Crystals of space group C2/m that contain nitrogen and their static permittivity, electronic permittivity and band gap

This page gathers static permittivity, electronic permittivity and band gap for 10 crystals of space group C2/m that contain nitrogen. None of these numbers are measured. They come from PBEsol calculations run in the unnamed plane-wave code.

| crystal | static relative permittivity | electronic relative permittivity | band gap (eV) |
|---|---|---|---|
| ZnCd2C3N6 | 14.2 | 4.764 | 2.17 |
| Sc4AlInN6 | 44.4 | 9.200 | 0.89 |
| ZrSi4GeN8 | 30.5 | 6.830 | 1.33 |
| Al3InN4 | 30.7 | 6.130 | 3.03 |
| Sc2Ga2InN5 | 73.1 | 9.195 | 1.90 |
| SiGe4SnN8 | 15.9 | 6.923 | 1.45 |
| ScAl3Ga2N6 | 32.7 | 6.967 | 2.87 |
| Sc3Al2N5 | 43.4 | 8.750 | 0.49 |
| Sc4AlGaN6 | 71.4 | 9.446 | 0.63 |
| ThCN | 19.8 | 7.543 | 1.32 |

The largest band gap in the table belongs to Al3InN4 (3.03 eV). The smallest band gap belongs to Sc3Al2N5 (0.49 eV). If you compare pairs of crystals, the one with the larger band gap mostly has the lower electronic permittivity. The tendency does not hold for Sc4AlInN6 and Sc3Al2N5. The band gap of Sc4AlInN6 is 0.89 eV and that of Sc3Al2N5 is 0.49 eV, but the electronic permittivity of Sc4AlInN6 (9.200) is higher than that of Sc3Al2N5 (8.750).